I ran SevenNet-l3i5 calculations in SevenNet 0.13.0 for 10 crystals that contain gallium. The table gives their elastic constant C44 and volume per atom.

```
crystal      structure  C44 (GPa)  volume per atom (Å³)
Ga3In2Sb5          R3m       13.0                  32.7
Ga2In2SbAs3        R3m       17.5                  28.3
AlGa3In2As6       P3m1       24.6                  25.7
Ga3In2P5           R3m       31.0                  23.0
Al3Ga2In2P7      I-4m2       47.9                  22.4
SrTiGaIr         F-43m       44.3                  17.8
MgTiGaIr         F-43m       92.1                  15.0
Cr2Ga           I4/mmm       61.0                  12.6
ZnGa2PbO6        P-6m2       29.6                  12.4
Al5GaN6             R3      103.2                  10.8
```

Al5GaN6 comes out with the highest elastic constant C44, 103.2 GPa. At the other end is Ga3In2Sb5, with 13.0 GPa. Volume per atom and elastic constant C44 mostly move in opposite directions. Where the volume per atom is larger, the elastic constant C44 is usually lower. Al3Ga2In2P7 is one case that doesn't fit. Its volume per atom of 22.4 Å³ is larger than the 12.4 Å³ of ZnGa2PbO6. Its elastic constant C44 of 47.9 GPa is higher than the 29.6 GPa of ZnGa2PbO6. The 5 crystals that contain indium have a mean elastic constant C44 of 26.8 GPa. The others average 66.0 GPa.